This table lists 12 tungsten vacancies. For each one it gives the maximum shift of a host atom and density of states near the Fermi level. All values were calculated with PBE in the unnamed code.

```
crystal  crystal structure                                                              defect  max. shift of a host atom (Å)  DOS within 0.4 eV of the Fermi level (states/eV per atom)
IrWO5                 Amm2                                         W vacancy, cell of 27 atoms                           0.62                                                       0.47
WAs2                  C2/m                                         W vacancy, cell of 35 atoms                           0.18                                                       0.40
WN                 WC type                                         W vacancy, cell of 35 atoms                           0.16                                                       0.44
Ta3W4                   R3                           W vacancy (site 2 of 2), cell of 34 atoms                           0.14                                                       0.70
HfW5N6               P-31m                           W vacancy (site 3 of 3), cell of 35 atoms                           0.14                                                       0.36
WMoC                 I-4m2                                         W vacancy, cell of 29 atoms                           0.12                                                       0.50
WMo3N4               P-3m1                                         W vacancy, cell of 31 atoms                           0.11                                                       0.40
W2B                 I4/mcm  W vacancy, −2% biaxial strain in the (001) plane, cell of 23 atoms                           0.10                                                       0.47
VW2N3                 Amm2                           W vacancy (site 1 of 2), cell of 29 atoms                           0.09                                                       0.34
Nb2W3                 Fmmm                          W vacancy (14-fold site), cell of 34 atoms                           0.07                                                       0.67
TaW3Si8             I4/mmm                           W vacancy (site 1 of 2), cell of 23 atoms                           0.04                                                       0.30
WMo                   Cmmm                                         W vacancy, cell of 31 atoms                           0.03                                                       0.56
```

What about the maximum shift of a host atom and the density of states near the Fermi level? In this table I don't see a clear link between them.